**Lattice parameter b, longitudinal speed of sound and Poisson's ratio computed for crystals of space group Fmm2 that contain tin**

We calculated the lattice parameter b, longitudinal speed of sound and Poisson's ratio of 8 crystals of space group Fmm2 that contain tin with PET-MAD-S 1.6, using UPET. The results are listed below.

```
crystal	b (Å)	longitudinal speed of sound (km/s)	Poisson's ratio
Si9Ge2Sn	11.7774	6.341	0.27
Si9GeSn2	11.9321	6.014	0.28
Si3Sn	9.6767	5.746	0.29
Cu12SiGeSn2	10.9694	4.504	0.34
ZnCu2SnSe2S2	7.8585	4.458	0.32
Cu12Sn3Sb	10.9931	4.149	0.35
Ag2HgSnTe2S2	8.8638	3.180	0.38
Na2HgSnTe2S2	9.0180	2.899	0.39
```

There is a tendency for the longitudinal speed of sound to be higher when the lattice parameter b is larger. Cu12Sn3Sb and Si3Sn go against this tendency. Cu12Sn3Sb has the larger lattice parameter b (10.9931 Å against 9.6767 Å), yet its longitudinal speed of sound is lower: 4.149 km/s against 5.746 km/s. For the 3 entries that contain sulfur, the mean lattice parameter b comes to 8.5801 Å. The other entries average 11.0697 Å.